### Table of band gap and maximum atomic spin moment, crystals that contain iron

The table holds calculated band gap and maximum atomic spin moment of 7 crystals that contain iron. Method: SCAN. Program: VASP. These calculations start from structures relaxed with another method, rev-vdW-DF2.

| crystal | band gap (eV) | max. spin moment of an atom (μB) |
|---|---|---|
| FeTe2 (P6_3/mmc) | 0.0 | 2.48 |
| FeCuTeO (P4/nmm) | 0.0 | 3.71 |
| InFePI (P4mm) | 0.0 | 2.32 |
| FeCuSO (P4/nmm) | 0.0 | 3.84 |
| CrFeI3Br3 (R3) | 0.7 | 3.79 |
| FeClO (P2/c) | 1.1 | 3.95 |
| CrFeBr3Cl3 (R3) | 1.1 | 3.92 |

Sorted by maximum atomic spin moment, the crystals show a mostly rising band gap. A crystal with a larger maximum atomic spin moment usually has a larger band gap. FeCuSO and CrFeI3Br3 break the trend. The maximum atomic spin moment is larger for FeCuSO (3.84 μB) than for CrFeI3Br3 (3.79 μB). The band gap is smaller for FeCuSO (0.0 eV) than for CrFeI3Br3 (0.7 eV). For FeCuSO and CrFeI3Br3, the maximum atomic spin moment is close: 3.84 μB and 3.79 μB. The band gap, however, is 0.0 eV for FeCuSO and 0.7 eV for CrFeI3Br3. FeClO has the largest maximum atomic spin moment in the table, 3.95 μB. The smallest maximum atomic spin moment belongs to InFePI, with 2.32 μB. For the 3 crystals that contain oxygen, the maximum atomic spin moment averages 3.83 μB. For the remaining crystals it averages 3.13 μB.